## Computed densities of states near the Fermi level for crystals that contain molybdenum

I calculated the densities of states near the Fermi level of 15 crystals that contain molybdenum with TPSS in VASP, and the table below lists the results. I used structures relaxed beforehand with PBE. The mean atomic mass is fixed by the formula, so it is not part of the calculated results. I should keep in mind that some of these crystals are only hypothetical. The calculations say nothing about whether they can be made.

```
crystal            mean atomic mass (u)  DOS within 0.2 eV of the Fermi level (states/eV per atom)
MoSiC2 (R3m)                         37                                                       0.39
TiMoCN (R3m)                         42                                                       0.39
VMoS5 (I4mm)                         44                                                       0.65
Al2Mo (I4/mmm)                       50                                                       0.92
Mo3Si5Ge (Cm)                        56                                                       0.09
Ru2Mo2CN3 (P3m1)                     56                                                       0.83
Ni3MoSi2Ge2 (Pm)                     59                                                       0.52
AlCo6Mo (P4/mmm)                     60                                                       1.15
TaMo3C4 (Cmmm)                       65                                                       0.55
WMo3N4 (P-3m1)                       66                                                       0.36
Hf2TiMoSi4 (Pmmm)                    77                                                       0.59
ZrHf2MoSi4 (Pmmm)                    82                                                       0.56
Hf2NbMoSi4 (Pmmm)                    82                                                       0.63
TaMo4 (Fmmm)                        113                                                       0.54
WMo (Cmmm)                          140                                                       0.53
```

I checked whether the density of states near the Fermi level tracks the mean atomic mass, and in this set it does not in any clear way.